## Volume per atom and formation energy for crystals that contain aluminium

The table below gives calculated volume per atom and formation energy for 15 crystals that contain aluminium, obtained with MACE-MPA-0 as implemented in MACE. Unlike the other columns, the mean atomic mass comes straight from the composition and involves no calculation of the crystal.

```
crystal      structure  volume per atom (Å³)  formation energy (eV/atom)  mean atomic mass (u)
Nb2Al5Ga          C222                  15.5                       -0.42                  48.8
Al2GaP3         Cmc2_1                  20.9                       -0.56                  36.1
AlPO4           P3_121                  14.0                       -2.83                  20.3
NbAlCd2S6           R3                  21.2                       -0.71                  53.7
Al4Sb2PN           R3m                  21.8                       -0.24                  49.6
Zr6AlSnC2        Fm-3m                  18.7                       -0.58                  71.7
Ti3AlN4           C2/m                   9.4                       -1.57                  28.3
AlIn2B3N6           Cm                  11.2                       -0.48                  31.1
Al5Ga5As2C6       P3m1                  14.1                        0.20                  39.2
Al3Ir             Pmm2                  14.3                       -0.47                  68.3
Al3Ga4BiAs6      I-4m2                  24.8                       -0.31                  72.7
Al3Ni             R-3m                  14.5                       -0.22                  34.9
Zr3TiAl3Ga          Pm                  18.4                       -0.43                  59.0
Ga3AlAs4          Amm2                  23.6                       -0.39                  67.0
ZnAl3GaCdO8        R3m                  10.5                       -2.46                  32.6
```

The values of volume per atom span from 9.4 Å³ (Ti3AlN4) up to 24.8 Å³ (Al3Ga4BiAs6). There is a broad tendency for a larger volume per atom to go with a higher mean atomic mass. One counter-example is Al2GaP3, whose volume per atom of 20.9 Å³ is larger than the 14.3 Å³ of Al3Ir. Even so, its mean atomic mass is lower, at 36.1 u compared with 68.3 u. Al4Sb2PN is a further exception: its volume per atom of 21.8 Å³ is larger than the 18.7 Å³ of Zr6AlSnC2, yet its mean atomic mass of 49.6 u is lower than that of Zr6AlSnC2 (71.7 u). The 3 crystals that contain arsenic have a mean volume per atom of 20.8 Å³. For the remaining entries the mean is 15.9 Å³.